Calculated minimum optical phonon frequency, mean nearest-neighbour distance and maximum zone-centre phonon frequency without LO shift for crystals of three elements

The table lists the minimum optical phonon frequency, mean nearest-neighbour distance and maximum zone-centre phonon frequency without LO shift of 9 crystals of three elements. All values were calculated with PET-MAD-S 1.6 in UPET 0.3.1.

```
crystal,min. optical phonon at Γ (cm⁻¹),mean nearest-neighbour distance (Å),"max. phonon at Γ, no LO shift (cm⁻¹)"
Ta5NbN3 (Cm),90.5,2.15,590
ZnHg3S4 (Amm2),11.8,2.45,300
AlIn4P5 (R3m),40.3,2.49,439
ZrPdSi2 (Pmc2_1),29.5,2.56,344
AlInCu (Fmmm),71.0,2.64,247
InCuAg (P-6m2),-46.6,2.67,190
TiZnI6 (R-3),-49.7,2.77,196
Ag2PdSn (Heusler),94.4,2.85,148
K6Br3N (Fm-3m),-60.8,2.96,327
```

The mean nearest-neighbour distance and the maximum zone-centre phonon frequency without LO shift tend to move in opposite directions. A larger mean nearest-neighbour distance usually comes with a lower maximum zone-centre phonon frequency without LO shift. Not every pair fits. For K6Br3N the mean nearest-neighbour distance is 2.96 Å and the maximum zone-centre phonon frequency without LO shift is 327 cm⁻¹. For InCuAg they are 2.67 Å and 190 cm⁻¹. The maximum zone-centre phonon frequency without LO shift of K6Br3N is higher, although its mean nearest-neighbour distance is larger. The mean nearest-neighbour distance ranges from 2.15 Å for Ta5NbN3 to 2.96 Å for K6Br3N. Negative values in the table are imaginary frequencies. Where one appears, the structure is not stable as given.